Crystals of space group Pmn2_1 compared by minimum direct gap, formation energy and volume per atom

For 16 crystals of space group Pmn2_1 we calculated minimum direct gap, formation energy and volume per atom with PBEsol, using VASP 6.6.1, and collected the results in the table. The mean atomic mass is not a result of the calculations. It follows directly from the formula.

```
crystal	minimum direct gap (eV)	formation energy (eV/atom)	volume per atom (Å³)	mean atomic mass (u)
Li3VO4	4.069	-2.432	10.502	17.0
TaBiO4	2.703	-2.125	13.951	75.7
Li3AsO4	4.368	-1.987	10.500	20.0
LiSbBr2F2	2.915	-1.763	20.030	54.4
CsRbPb2Cl6	3.345	-1.536	31.377	84.5
GePbO4	0.312	-1.263	11.711	57.3
LiCuCl2	1.598	-1.139	19.247	35.3
BaSrCa2Sn2	0.290	-0.716	35.209	90.4
Zn2GaAgS4	1.585	-0.663	20.075	54.6
MgCu2SiSe4	0.873	-0.522	21.636	61.9
ZnCu2GeS4	0.557	-0.485	18.193	49.2
CdHgS2	0.210	-0.394	25.165	94.3
GaBAsN	0.613	-0.300	12.562	42.4
In2PBr	1.079	-0.252	26.629	85.1
OsSnSe	0.866	-0.114	19.384	129.3
OsSnTe	0.768	-0.009	21.602	145.5
```

No crystal here exceeds the volume per atom of BaSrCa2Sn2, which is 35.209 Å³, and none falls below that of Li3AsO4, which is 10.500 Å³. The mean atomic mass and the volume per atom tend to rise together: a higher mean atomic mass usually comes with a larger volume per atom.

An exception appears with TaBiO4 (mean atomic mass 75.7 u, volume per atom 13.951 Å³) and LiSbBr2F2 (mean atomic mass 54.4 u, volume per atom 20.030 Å³): the crystal with the higher mean atomic mass, TaBiO4, has the smaller volume per atom. A mean volume per atom of 11.666 Å³ holds for the 4 crystals that contain oxygen, compared with 22.592 Å³ for the others.

Keep in mind that these calculations say nothing about whether every crystal here can actually be made. Some exist only on paper.